The values in the following table, the density and volume per atom of 11 crystals that contain tantalum, were obtained from PBEsol calculations in VASP 6.6.1. The mean atomic mass listed here follows from the formula and is not an outcome of the calculations.

| crystal | density (g/cm³) | mean atomic mass (u) | volume per atom (Å³) |
|---|---|---|---|
| ScTaIn2As2 (F222) | 8.88 | 100.9 | 18.87 |
| HfTaNbN3 (P3m1) | 12.72 | 82.4 | 10.75 |
| TaNb2VAs2P2 (Pmm2) | 8.32 | 78.7 | 15.70 |
| ScTaAl2 (Pmn2_1) | 6.33 | 70.0 | 18.35 |
| Ta3Nb5N8 (P-6m2) | 10.91 | 70.0 | 10.65 |
| ZrTaNbN3 (Amm2) | 10.39 | 67.9 | 10.85 |
| Ta2NbAl12W (Pmmm) | 6.48 | 60.2 | 15.41 |
| K4Ta3NbS12 (R3m) | 4.30 | 58.8 | 22.70 |
| Sr2TaInO6 (Fm-3m) | 6.91 | 56.7 | 13.62 |
| Ta3B3N8 (P-6) | 7.31 | 49.1 | 11.15 |
| K4TaInCl12 (R-3m) | 2.86 | 48.8 | 28.34 |

At 12.72 g/cm³, the density of HfTaNbN3 is the highest in the table. At the other end stands K4TaInCl12, whose density of 2.86 g/cm³ is the lowest. Crystals with a larger volume per atom tend to have a lower density.

One exception is ScTaIn2As2, which has a larger volume per atom than Ta2NbAl12W (18.87 Å³ against 15.41 Å³) but a higher density (8.88 g/cm³ against 6.48 g/cm³). Although ScTaIn2As2 has the larger volume per atom, it is the denser of the two, because its atoms are heavier on average: 100.9 u against 60.2 u for Ta2NbAl12W. Since density is the mean atomic mass divided by the volume per atom, this heavier mass is what outweighs the extra room. The same departure appears when TaNb2VAs2P2 is set against Sr2TaInO6, since TaNb2VAs2P2 has the larger volume per atom of the two (15.70 Å³ versus 13.62 Å³) while its density is higher, at 8.32 g/cm³ as opposed to 6.91 g/cm³. The higher density of TaNb2VAs2P2 compared with Sr2TaInO6 comes entirely from the mass of its atoms. Its volume per atom is in fact larger, but its mean atomic mass of 78.7 u, against 56.7 u for Sr2TaInO6, more than makes up for this, as density is mass per atom divided by volume per atom.